The mean nearest-neighbour distances listed here for 14 crystals of the NiAs type that contain arsenic are calculated values. We obtained them with PET-OMAD-S in UPET 0.3.1. No calculation went into the mean atomic mass. It is derived from the formula of each crystal.

| crystal | mean nearest-neighbour distance (Å) | mean atomic mass (u) |
|---|---|---|
| BAs | 2.315 | 42.9 |
| CoAs | 2.381 | 66.9 |
| NiAs | 2.424 | 66.8 |
| LiAs | 2.458 | 40.9 |
| VAs | 2.474 | 62.9 |
| TiAs | 2.577 | 61.4 |
| TaAs | 2.610 | 127.9 |
| NbAs | 2.614 | 83.9 |
| AlAs | 2.622 | 51.0 |
| GaAs | 2.668 | 72.3 |
| AgAs | 2.699 | 91.4 |
| CdAs | 2.816 | 93.7 |
| InAs | 2.848 | 94.9 |
| AsTe | 2.937 | 101.3 |

Across the table, a higher mean atomic mass tends to go with a larger mean nearest-neighbour distance. CoAs and AlAs are an example where the tendency fails: the mean atomic mass of CoAs is higher (66.9 u against 51.0 u), and still its mean nearest-neighbour distance, 2.381 Å, is smaller than the 2.622 Å found for AlAs. Not every group series is regular. In VAs 2.474 Å, NbAs 2.614 Å, TaAs 2.610 Å, with one element moving down its group, the mean nearest-neighbour distance does not rise or fall steadily. AsTe has the largest mean nearest-neighbour distance in the table, at 2.937 Å. The smallest mean nearest-neighbour distance belongs to BAs, at 2.315 Å.